### Overview of density, formation energy and mean nearest-neighbour distance in crystals that contain palladium

For 9 crystals that contain palladium, the table gives the density, formation energy and mean nearest-neighbour distance calculated with SevenNet-l3i5 in SevenNet.

```
crystal	structure	density (g/cm³)	formation energy (eV/atom)	mean nearest-neighbour distance (Å)
PdPt2	P6_3/mmc	17.26	0.097	2.640
MnFeCo2Ni2Pd2	Pmmm	9.35	0.026	2.557
PdIrGe	P-62m	13.32	-0.319	2.531
NiPd2SiGe2	P-4m2	8.10	-0.323	2.524
CoNi2Pd	F-43m	9.69	0.158	2.505
Ni3Pd	P2_1/m	9.68	0.023	2.487
NiPdGe2	P2_1/m	8.45	-0.369	2.407
NiPdSi2	Pmc2_1	6.75	-0.527	2.359
Co3PdSi3Ge	Pm	7.07	-0.455	2.316
```

With 17.26 g/cm³, PdPt2 has the highest density listed, while NiPdSi2 has the lowest at 6.75 g/cm³. Formation energy and density tend to rise together here: a higher density mostly comes with a higher formation energy. Against the tendency, PdIrGe has a higher density than MnFeCo2Ni2Pd2 (13.32 g/cm³ against 9.35 g/cm³) and still a formation energy that is lower, -0.319 eV/atom against 0.026 eV/atom. A mean density of 7.31 g/cm³ is found for the 3 crystals that contain silicon, against 11.29 g/cm³ for the others.